### Effective hole mass, effective electron mass and band gap for a set of crystals that contain cadmium

For 8 crystals that contain cadmium, the effective hole mass, effective electron mass and band gap were calculated with VASP 6.6.1 at the mTASK level and are given in the table. Before the calculations, the structures were relaxed using HSE06.

```
crystal        structure  hole mass (mₑ)  electron mass (mₑ)  band gap (eV)
CdCuAgSiTe4          I-4            0.28                0.14            1.2
Mg2CdHg2Te5         C222            0.31                0.15            1.6
CdTe            wurtzite            0.29                0.13            2.1
AlCd2AgTe4         I-42m            0.47                0.17            2.3
CdSiP2             I-42d            0.35                0.35            2.3
CdSnO3               R3c            1.99                0.21            2.4
ZnCdSn2O6             R3            2.03                0.23            2.6
CdS          zinc blende            0.44                0.22            2.9
```

The band gap and the effective hole mass tend to increase together: crystals with a larger band gap mostly have a larger effective hole mass. One exception is CdS. Its band gap is larger than that of CdSnO3 (2.9 eV against 2.4 eV), but its effective hole mass, 0.44 mₑ, is smaller than that of CdSnO3, 1.99 mₑ.